### Gap between filled and empty levels and maximum atomic spin moment of silicon-doped crystals: calculated values

The values in the table are the gap between filled and empty levels and maximum atomic spin moment of 7 silicon-doped crystals, each calculated with PBE in GPAW.

\begin{tabular}{lrrrr}
\hline
crystal & crystal structure & defect & gap between filled and empty levels (eV) & max. spin moment of an atom (μB) \\
\hline
AlCl3 & – & Si-doped, sheet, cell of 32 atoms & 0.4 & 0.299 \\
NaMgBO3 & C2/c & Si-doped, cell of 36 atoms & 1.1 & 0.238 \\
Ag3SbS3 & R3c & Si-doped, cell of 28 atoms & 0.3 & 0.214 \\
Mg2PBr & R3m & Si-doped, cell of 28 atoms & 0.0 & 0.153 \\
TiHgN2 & P3m1 & Si-doped, cell of 36 atoms & 0.1 & 0.100 \\
Sr2ZnP2 & Ibam & Si-doped, cell of 30 atoms & 0.0 & 0.150 \\
Hf2SN2 & P6\_3/mmc & Si-doped, cell of 30 atoms & 0.0 & 0.146 \\
\hline
\end{tabular}

Crystals with a larger maximum atomic spin moment mostly had a larger gap between filled and empty levels as well. The tendency did not hold for Si-doped Mg2PBr and Si-doped TiHgN2. Although Si-doped Mg2PBr had the larger maximum atomic spin moment, 0.153 μB against 0.100 μB, its gap between filled and empty levels was smaller (0.0 eV against 0.1 eV).